This brief collects calculated values of surface energy, work function and density of states near the Fermi level for 7 films with (11-20) faces. All calculations were done with PBEsol in SIESTA 5.4.2.

| crystal | crystal structure | film | surface energy (J/m²) | work function (eV) | DOS within 0.2 eV of the Fermi level (states/eV per atom) |
|---|---|---|---|---|---|
| NiS(11-20) | R3m | 18.8 Å | 1.0 | 5.0 | 0.451 |
| Ag(11-20) | R-3m | 7.1 Å | 1.3 | 4.2 | 0.254 |
| Co2NiSi6(11-20) | P-3m1 | 5.7 Å | 2.0 | 4.8 | 0.528 |
| TiTaSi2(11-20) | R-3m | 7.1 Å | 2.1 | 4.4 | 0.741 |
| WSiC2(11-20) | P6_3mc | 4.6 Å | 2.3 | 4.6 | 0.329 |
| VMoN2(11-20) | P-6m2 | 6.9 Å | 2.9 | 3.7 | 0.548 |
| NbN(11-20) | WC type | 10.3 Å | 3.3 | 3.8 | 0.447 |

Crystals with a higher surface energy tend to have a smaller work function. For WSiC2(11-20) and Ag(11-20), the relation is reversed. The surface energy of WSiC2(11-20) is higher (2.3 J/m² against 1.3 J/m²), but its work function is larger (4.6 eV against 4.2 eV). The mean work function is 4.6 eV among the 3 crystals that contain silicon and 4.2 eV among those that do not. Among these crystals, NiS(11-20) has the largest work function (5.0 eV) and VMoN2(11-20) the smallest (3.7 eV).